## Reading a table of crystals of space group P1 that contain selenium: band gap and volume per atom

Consider the following 15 crystals of space group P1 that contain selenium. Their band gap and volume per atom were calculated using VASP 6.6.1 at the PBE level, and the results are given in the table. The mean atomic mass column is obtained from the formula alone, not from the computed results.

| crystal | band gap (eV) | mean atomic mass (u) | volume per atom (Å³) |
|---|---|---|---|
| CsRbLu2Se4 | 2.0 | 110.53 | 30.93 |
| Na8TeSeO10 | 1.5 | 27.52 | 12.48 |
| Mg2Zn2TeSeS2 | 1.4 | 56.26 | 24.80 |
| Ba2SeS3 | 1.2 | 74.97 | 30.96 |
| MgZn2HgSe2S2 | 1.0 | 72.21 | 24.19 |
| Si2GeSn3Se12 | 1.0 | 79.59 | 30.52 |
| Hf2Sn2TeSe4S3 | 0.8 | 94.51 | 34.54 |
| Ba2Se3S | 0.7 | 90.61 | 33.01 |
| Ga4Ag4TeSeS6 | 0.7 | 69.33 | 23.58 |
| Li2AsPSe4 | 0.6 | 54.46 | 22.40 |
| ZnAg2SiSe4 | 0.5 | 78.14 | 25.05 |
| Te7Se2 | 0.3 | 116.79 | 33.36 |
| ZrHf2SnSe8 | 0.2 | 99.89 | 23.89 |
| TaVTe5Se3 | 0.0 | 110.68 | 27.08 |
| GaIn3Se5S | 0.0 | 84.11 | 24.96 |

Crystals with a higher mean atomic mass tend, on the whole, to have a larger volume per atom as well. This does not hold for every pair. Although the mean atomic mass of ZrHf2SnSe8 (99.89 u) is higher than that of Ba2SeS3 (74.97 u), the volume per atom of ZrHf2SnSe8 is smaller: 23.89 Å³ against 30.96 Å³. At one end of the range of volumes per atom stands Hf2Sn2TeSe4S3, with 34.54 Å³. At the other end is Na8TeSeO10, with 12.48 Å³.